Using MACE-MPA-0 as implemented in MACE 0.3.16, the volume per atom, Young's modulus and minimum optical phonon frequency were calculated for 13 crystals that contain germanium. The results are shown below.

```
crystal              volume per atom (Å³)  Young's modulus (GPa)  min. optical phonon at Γ (cm⁻¹)
Si3GeSn2 (P3m1)                      25.6                   70.0                             53.5
Li2GeSe3 (Cm)                        24.7                   22.6                             35.3
Si5Ge5Sn2 (P3m1)                     23.9                   83.8                             37.3
GeSn2S3 (P-3m1)                      23.4                   64.0                            -52.2
GeSn2C (R3m)                         22.2                   67.3                             59.6
GeSn6C5 (P31m)                       18.1                  114.2                             79.9
MgGePN (P3m1)                        16.7                  111.8                            143.5
NbIr6Ge6 (P6/mmm)                    15.8                  150.3                            -92.8
NiPd2RuGe4 (Pm)                      15.5                  118.8                             77.5
PdWGe (P-62m)                        15.0                  181.7                             58.4
Ge3Pb2C5 (C2)                        14.3                  192.0                             86.2
BaSr2Ge3O9 (P4/mmm)                  11.8                  273.3                            101.9
Mg2TiGeO6 (C2/m)                      9.7                  146.2                           -104.6
```

- Looking down the volume per atom column, the largest value belongs to Si3GeSn2 (25.6 Å³) and the smallest to Mg2TiGeO6 (9.7 Å³).
- Here the Young's modulus and the volume per atom tend to move in opposite directions.
- A case that runs against it is Si3GeSn2, whose Young's modulus of 70.0 GPa exceeds the 64.0 GPa of GeSn2S3, while its volume per atom of 25.6 Å³ is larger than the value for GeSn2S3, 23.4 Å³.

Look at the phonon frequencies listed in the table. Any value printed with a minus sign is really an imaginary frequency, and its presence means the structure is not stable in the form given.